## Table of density of states near the Fermi level and substitution energy for tantalum-doped crystals

We calculated the density of states near the Fermi level and substitution energy of 13 tantalum-doped crystals with PBEsol in VASP. The table reports the results.

| crystal | crystal structure | defect | DOS within 0.4 eV of the Fermi level (states/eV per atom) | substitution energy (eV) |
|---|---|---|---|---|
| Zr2TiN3 | P-3m1 | Ta-doped, cell of 24 atoms | 0.349 | 1.542 |
| Zr2AlRh4Pb | R-3m | Ta-doped, cell of 32 atoms | 0.563 | 1.007 |
| ZrHf5 | P-6m2 | Ta-doped, cell of 24 atoms | 0.964 | 0.627 |
| Ti | fcc | Ta-doped, cell of 27 atoms | 1.622 | 0.236 |
| Hf2Ti2NbN5 | R3m | Ta-doped, cell of 40 atoms | 0.380 | 0.187 |
| Zr3Hf2NbN6 | P3m1 | Ta-doped, cell of 48 atoms | 0.281 | 0.066 |
| ZrHfWMo3 | R3m | Ta-doped, cell of 24 atoms | 0.573 | 0.059 |
| TiMo3 | Pm-3n | Ta-doped, cell of 32 atoms | 0.896 | -0.058 |
| Nb3Ir | Pm-3n | Ta-doped, cell of 32 atoms | 0.753 | -0.071 |
| NbCo4Mo | F-43m | Ta-doped, cell of 24 atoms | 1.649 | -0.202 |
| Ru7Mo | Cmm2 | Ta-doped, cell of 32 atoms | 0.817 | -0.482 |
| WSiC2 | P3m1 | Ta-doped, cell of 32 atoms | 0.335 | -0.871 |
| IrO2 | P4_2/mnm | Ta-doped, cell of 24 atoms | 0.405 | -5.869 |

The substitution energy and the density of states near the Fermi level show no clear relation in this table. For the 5 crystals that contain zirconium, the mean substitution energy is 0.660 eV. It is -0.891 eV for all other crystals. The defects are neutral. Their energies refer to atoms exchanged with the pure elements.